Set: 6 crystals of space group P4/mmm. Quantities: maximum zone-centre phonon frequency without LO shift, density, Fermi velocity and volume per atom. Source: PBE calculations in SIESTA 5.4.2.

\begin{tabular}{lrrrr}
\hline
crystal & max. phonon at Γ, no LO shift (cm⁻¹) & density (g/cm³) & mean Fermi velocity (×10⁵ m/s) & volume per atom (Å³) \\
\hline
Au2BrCl & 185.10 & 9.87 & 2.25 & 21.4 \\
ZrNbCN & 572.86 & 7.36 & 7.77 & 11.9 \\
TiAl2Ag & 326.64 & 5.32 & 4.50 & 16.4 \\
Ga2NiPt & 193.87 & 11.60 & 6.12 & 14.1 \\
Al2Mo & 368.42 & 4.31 & 4.17 & 19.3 \\
In3Ag & 114.28 & 7.66 & 9.87 & 24.5 \\
\hline
\end{tabular}

A higher maximum zone-centre phonon frequency without LO shift usually goes with a smaller volume per atom in this table. Al2Mo goes against this. Its maximum zone-centre phonon frequency without LO shift is higher than that of Ga2NiPt (368.42 cm⁻¹ against 193.87 cm⁻¹). Yet its volume per atom is larger (19.3 Å³ against 14.1 Å³). Of all entries, In3Ag shows the largest volume per atom, 24.5 Å³. At the other end is ZrNbCN, with 11.9 Å³.